The table below lists the minimum direct gap and volume per atom of 14 crystals that contain lead, calculated with r2SCAN+D3(BJ) in VASP 6.6.1.

<table>
<tr><th>crystal</th><th>minimum direct gap (eV)</th><th>volume per atom (Å³)</th></tr>
<tr><td>CsPbF3 (cubic perovskite)</td><td>3.134</td><td>22.34</td></tr>
<tr><td>PbO (Pbcm)</td><td>2.725</td><td>19.38</td></tr>
<tr><td>PbI2 (P6_3mc)</td><td>2.659</td><td>43.04</td></tr>
<tr><td>Ca2PbO4 (Pbam)</td><td>2.195</td><td>13.74</td></tr>
<tr><td>SnPbBr6 (P312)</td><td>2.122</td><td>35.95</td></tr>
<tr><td>SnPbO2 (P4mm)</td><td>2.075</td><td>18.24</td></tr>
<tr><td>Ba2PbO4 (Pbam)</td><td>2.055</td><td>17.71</td></tr>
<tr><td>CsPbI3 (cubic perovskite)</td><td>1.647</td><td>49.87</td></tr>
<tr><td>GePbBr6 (P312)</td><td>1.572</td><td>34.81</td></tr>
<tr><td>Si2PbC3 (P3m1)</td><td>1.198</td><td>12.76</td></tr>
<tr><td>SrPbH4 (P4/nmm)</td><td>1.009</td><td>14.57</td></tr>
<tr><td>Si4PbC5 (P3m1)</td><td>0.985</td><td>11.69</td></tr>
<tr><td>HgPbTe2 (R3m)</td><td>0.903</td><td>38.25</td></tr>
<tr><td>PbS2 (P6_3mc)</td><td>0.583</td><td>24.22</td></tr>
</table>

The volume per atom ranges from 11.69 Å³ for Si4PbC5 to 49.87 Å³ for CsPbI3. The volume per atom and the minimum direct gap show no clear relation in this table. Averaged over the 4 crystals that contain oxygen, the volume per atom is 17.27 Å³. For the remaining crystals the mean is 28.75 Å³.